**Table of minimum direct gap and maximum zone-centre phonon frequency without LO shift for crystals that contain sulfur**

Scope: 16 crystals that contain sulfur. Quantities: minimum direct gap and maximum zone-centre phonon frequency without LO shift. Method: rVV10, run in the unnamed code. The mean atomic mass is given for reference. It comes from the formula, not from the calculations.

| crystal | structure | minimum direct gap (eV) | mean atomic mass (u) | max. phonon at Γ, no LO shift (cm⁻¹) |
|---|---|---|---|---|
| Hf3SnS8 | P-3m1 | 1.6 | 75.89 | 340.9 |
| GaInS3 | Cmc2_1 | 1.4 | 56.14 | 360.3 |
| GaSBr | Pmmn | 1.4 | 60.56 | 306.3 |
| GaS | C2/m | 1.3 | 50.89 | 350.2 |
| PS2 | C2/m | 1.3 | 31.70 | 488.0 |
| SnS2 | P6_3mc | 1.2 | 60.94 | 329.8 |
| WMoTeS3 | P2_1/m | 1.1 | 83.93 | 408.3 |
| ZrSnSe2S2 | P3m1 | 1.1 | 72.00 | 304.9 |
| Ge4Se3S | Pm | 1.1 | 69.94 | 270.2 |
| Zr2SeS3 | P3m1 | 1.0 | 59.60 | 321.8 |
| Sn3SeS5 | R3 | 1.0 | 66.16 | 303.5 |
| PbS | P4/nmm | 0.9 | 119.63 | 159.2 |
| PtSnSe2S2 | C2/m | 0.9 | 89.31 | 297.0 |
| SnSeS | P2/m | 0.7 | 76.58 | 281.2 |
| InS | R3m | 0.4 | 73.44 | 276.7 |
| Bi2Te2S | R-3m | 0.1 | 141.04 | 183.2 |

The minimum direct gap and the maximum zone-centre phonon frequency without LO shift tend to rise together. Where the minimum direct gap is larger, the maximum zone-centre phonon frequency without LO shift is mostly higher. One exception is GaSBr against WMoTeS3: GaSBr has the larger minimum direct gap (1.4 eV against 1.1 eV), yet its maximum zone-centre phonon frequency without LO shift is lower (306.3 cm⁻¹ against 408.3 cm⁻¹). The comparison of Hf3SnS8 with PS2 gives another exception. The values of minimum direct gap are 1.6 eV for Hf3SnS8 and 1.3 eV for PS2, and those of maximum zone-centre phonon frequency without LO shift are 340.9 cm⁻¹ and 488.0 cm⁻¹. The minimum direct gap of Hf3SnS8 is thus larger, while its maximum zone-centre phonon frequency without LO shift is lower. Mean minimum direct gap: 1.4 eV for the 3 crystals that contain gallium, 1.0 eV for the rest.